Crystals of space group Cmmm: formation energy and density of states near the Fermi level

We calculated formation energy and density of states near the Fermi level for 11 crystals of space group Cmmm with PBE, using GPAW, and put the results in the table below.

```
crystal,formation energy (eV/atom),DOS within 0.2 eV of the Fermi level (states/eV per atom)
Ga3Ni5,-0.3714,0.498
LuGa2Pd,-0.6558,0.506
NiPtRu2,0.1465,1.588
BeAl2Ni3,-0.5473,0.489
GePbSe4,0.0884,0.811
Ta2Se5,-0.3884,0.605
HfTiCo4Ge4,-0.3346,0.684
Al3Rh2Ru,-0.9556,0.223
GeSnS4,-0.0890,0.160
TiW2,-0.0315,0.980
HfSnS4,-0.8450,0.075
```

The range of density of states near the Fermi level runs from 0.075 states/eV per atom for HfSnS4 up to 1.588 states/eV per atom for NiPtRu2. There's a general trend here: the higher the formation energy, the higher the density of states near the Fermi level, more or less. It doesn't hold for GeSnS4 compared with LuGa2Pd. Its formation energy is higher (−0.0890 eV/atom against −0.6558 eV/atom), yet its density of states near the Fermi level, at 0.160 states/eV per atom, is lower than that of LuGa2Pd, at 0.506 states/eV per atom.